Crystals of space group P4/m: density of states near the Fermi level, density and lattice parameter a

With PBE in CP2K, we calculate the density of states near the Fermi level, density and lattice parameter a of 9 crystals of space group P4/m and list them below. We obtain the mean atomic mass from the formula alone, not from the calculations.

| crystal | DOS within 0.2 eV of the Fermi level (states/eV per atom) | density (g/cm³) | a (Å) | mean atomic mass (u) |
|---|---|---|---|---|
| LaScB4C4 | 0.20 | 4.31 | 5.36 | 27.5 |
| LaYB4C4 | 0.19 | 4.81 | 5.39 | 31.9 |
| CrReS6 | 0.46 | 4.57 | 5.89 | 53.8 |
| ReMoS6 | 0.36 | 4.74 | 6.01 | 59.3 |
| Al5CoRh4 | 0.32 | 7.62 | 6.65 | 60.5 |
| CrReSe6 | 0.69 | 6.13 | 6.35 | 89.0 |
| Y4AlPd4Bi | 0.57 | 7.51 | 7.62 | 101.7 |
| Y4Pd4SiBi | 0.60 | 7.64 | 7.55 | 101.8 |
| Y4InPd4Bi | 0.65 | 8.00 | 7.79 | 110.5 |

The mean atomic mass and the density of states near the Fermi level mostly go up together in this table. The tendency fails for Al5CoRh4 against CrReS6: the mean atomic mass of Al5CoRh4 is higher (60.5 u versus 53.8 u), and still its density of states near the Fermi level is lower (0.32 states/eV per atom versus 0.46 states/eV per atom). On average, the density of states near the Fermi level is 0.61 states/eV per atom for the 3 crystals that contain palladium and 0.37 states/eV per atom for the others. CrReSe6 has the highest density of states near the Fermi level in the table, 0.69 states/eV per atom, and LaYB4C4 has the lowest density of states near the Fermi level, 0.19 states/eV per atom.